## Gap between filled and empty levels and defect formation energy of titanium interstitials in crystals that contain oxygen

The table that follows gathers 8 titanium interstitials in crystals that contain oxygen together with their gap between filled and empty levels and defect formation energy. The values are not measured but calculated, with PBEsol as implemented in Quantum ESPRESSO.

```
crystal     crystal structure                             defect  gap between filled and empty levels (eV)  defect formation energy (eV)
MgTi2P2O10             P2_1/c  Ti interstitial, cell of 31 atoms                                      0.00                        −0.529
BaTiSi3O9               P-6c2  Ti interstitial, cell of 29 atoms                                      0.00                         3.935
ZrTiO4                 Pmc2_1  Ti interstitial, cell of 25 atoms                                      0.02                         0.283
Zr2HfTiO8                C222  Ti interstitial, cell of 37 atoms                                      0.07                         1.034
ZrTi2GeO8                  Cm  Ti interstitial, cell of 37 atoms                                      0.22                         0.363
ZrTiPb2O6                Pmm2  Ti interstitial, cell of 31 atoms                                      0.22                         1.340
ZrHf2TiO8                  Pm  Ti interstitial, cell of 25 atoms                                      0.29                         2.482
Zr3TiO8                 I-42m  Ti interstitial, cell of 25 atoms                                      0.48                         0.906
```

For these crystals, gap between filled and empty levels and defect formation energy seem to vary independently of one another. I treat all defects as neutral, and I give their energies for atoms exchanged with the pure elements.